This memo covers 7 crystals of space group P-4m2. Their maximum atomic spin moment, lattice parameter a and degree of spin polarisation near the Fermi level were calculated with VASP using vdW-DF-cx, and the results are tabulated below. Mean atomic mass is included for reference. It is set by the formula and is not a calculated quantity.

| crystal | max. spin moment of an atom (μB) | a (Å) | mean atomic mass (u) | degree of spin polarisation (%) |
|---|---|---|---|---|
| Fe2Ni3Au3 | 2.976 | 3.741 | 109.83 | 74.21 |
| Co3Ni3CuPt | 1.731 | 3.568 | 76.44 | 67.51 |
| FeCo3Ni3Pt | 2.621 | 3.560 | 75.48 | 58.10 |
| Fe2Ni3Pt3 | 3.022 | 3.686 | 109.13 | 57.24 |
| Fe2Co3Ni3 | 2.666 | 3.512 | 58.07 | 53.36 |
| Co3Ni3PtW | 0.897 | 3.579 | 91.47 | 41.59 |
| MnCo3Ni3Pt | 2.642 | 3.558 | 75.36 | 20.94 |

If the table is sorted by mean atomic mass, it is also sorted by lattice parameter a, and this holds for every entry. Fe2Ni3Au3 shows the largest lattice parameter a in the table, at 3.741 Å, whilst Fe2Co3Ni3 shows the smallest, at 3.512 Å.